**Crystals of space group I2_12_12_1: band gap, mean nearest-neighbour distance, formation energy and lattice parameter b**

For 9 crystals of space group I2_12_12_1, the table gives the band gap, mean nearest-neighbour distance, formation energy and lattice parameter b. The calculations used PBEsol as implemented in SIESTA.

| crystal | band gap (eV) | mean nearest-neighbour distance (Å) | formation energy (eV/atom) | b (Å) |
|---|---|---|---|---|
| ZnCdSeS | 1.174 | 2.435 | -0.6219 | 5.7413 |
| MgGeAsP | 1.064 | 2.434 | -0.2434 | 5.9550 |
| ZnSnSbP | 0.000 | 2.508 | -0.0167 | 6.0023 |
| InAgTeS | 0.271 | 2.591 | -0.2924 | 6.2901 |
| AlGaBiAs | 0.000 | 2.552 | -0.1305 | 6.0453 |
| GaAgSeS | 0.746 | 2.392 | -0.4669 | 5.9792 |
| ZnSnAsP | 0.356 | 2.436 | -0.1375 | 5.7653 |
| MgGeSbAs | 0.190 | 2.572 | -0.1063 | 6.3090 |
| ZnSnBiP | 0.000 | 2.519 | 0.0604 | 6.0589 |

There is a tendency for the mean nearest-neighbour distance to increase with the lattice parameter b. The tendency does not hold for GaAgSeS and ZnCdSeS. Although the lattice parameter b of GaAgSeS is larger (5.9792 Å against 5.7413 Å), its mean nearest-neighbour distance is smaller (2.392 Å against 2.435 Å). The mean lattice parameter b is 5.8919 Å over the 4 crystals that contain zinc and 6.1157 Å over the remaining ones. PBEsol usually gives band gaps smaller than those measured.